## Results for elemental crystals: volume per atom and density

Listed below are 16 elemental crystals with their volume per atom and density. All values were calculated with PBE in the unnamed plane-wave code. Volumes calculated with PBE are usually slightly larger than measured ones, so the densities come out slightly too low.

```
crystal  structure  volume per atom (Å³)  density (g/cm³)
Be             fcc                   7.9             1.90
Be             P-3                   7.9             1.89
C            P-4n2                   8.2             2.42
Re             fcc                  15.0            20.60
Au            R-3m                  18.0            18.21
Ag            R-3m                  18.0             9.97
Pd          P6_122                  18.8             9.38
Ga             P-1                  19.1             6.07
Ge            Pmmm                  22.2             5.43
Sc            Cmce                  26.2             2.85
Na            C2/m                  36.9             1.03
Na            Pmm2                  37.5             1.02
Br           P-62c                  37.8             3.51
Hg            Cmmm                  39.2             8.50
I          diamond                  61.1             3.45
Cs             hcp                 116.5             1.89
```

Within this table, the volume per atom gives no clear indication of the density. The mean atomic mass, taken in u, divided by the volume per atom, taken in Å³, gives the density once it is multiplied by 1.6605, which yields g/cm³.